### Calculated volume per atom, Fermi velocity and formation energy of crystals of three elements

For 7 crystals of three elements, the volume per atom, Fermi velocity and formation energy below were computed with rev-vdW-DF2 using CP2K.

<table>
<tr><th>crystal</th><th>structure</th><th>volume per atom (Å³)</th><th>mean Fermi velocity (×10⁵ m/s)</th><th>formation energy (eV/atom)</th></tr>
<tr><td>HfSiC2</td><td>P-6m2</td><td>12.958</td><td>4.83</td><td>0.3416</td></tr>
<tr><td>Cu2AgSb</td><td>F-43m</td><td>17.450</td><td>6.43</td><td>0.2633</td></tr>
<tr><td>Li2AgSn</td><td>F-43m</td><td>18.142</td><td>9.84</td><td>-0.3569</td></tr>
<tr><td>CaRuN2</td><td>R3m</td><td>14.546</td><td>2.86</td><td>-0.1661</td></tr>
<tr><td>TiTaC2</td><td>R3m</td><td>13.522</td><td>4.96</td><td>-0.2749</td></tr>
<tr><td>RuPbN2</td><td>R3m</td><td>16.303</td><td>2.40</td><td>0.5448</td></tr>
<tr><td>ZrHfN2</td><td>P4/mmm</td><td>11.829</td><td>10.09</td><td>-2.0301</td></tr>
</table>

Of all entries, RuPbN2 has the highest formation energy, at 0.5448 eV/atom, while ZrHfN2 has the lowest, at -2.0301 eV/atom. In most pairs of crystals, the one with the higher Fermi velocity has the lower formation energy. The trend fails for HfSiC2 against CaRuN2. With the higher Fermi velocity (4.83 ×10⁵ m/s against 2.86 ×10⁵ m/s), HfSiC2 has the higher formation energy (0.3416 eV/atom against -0.1661 eV/atom).